The table lists the density of states near the Fermi level and work function of 10 films that contain silicon, calculated with AM05 in Quantum ESPRESSO 7.5. Before these calculations, the structures had been relaxed with PBEsol.

```
crystal          crystal structure                    film  DOS within 0.2 eV of the Fermi level (states/eV per atom)  work function (eV)
NiSiGe(110)                      –  8 Å, Si at the surface                                                       0.28                4.64
CsSi(001)                     Cmcm                  11.7 Å                                                       0.31                1.54
PtSi(010)                     Pnma                  10.8 Å                                                       0.32                4.88
MgInPtSi(10-10)                  –  7 Å, In at the surface                                                       0.43                4.21
CoSi2(111)                fluorite                  15.4 Å                                                       0.45                5.07
Mg2PtSi(10-10)                   –  7 Å, Mg at the surface                                                       0.46                3.58
WSi2(001)                   I4/mmm                  11.7 Å                                                       0.51                4.43
MoSi2(100)                  I4/mmm                   8.0 Å                                                       0.57                4.75
HfTiSi2(100)                Pmn2_1                   7.4 Å                                                       0.59                3.73
IrRuSiGe(110)                 P4mm                   4.1 Å                                                       0.90                4.95
```

The work function does not vary in any consistent way with the density of states near the Fermi level among these crystals. The density of states near the Fermi level ranges from 0.28 states/eV per atom for NiSiGe(110) to 0.90 states/eV per atom for IrRuSiGe(110).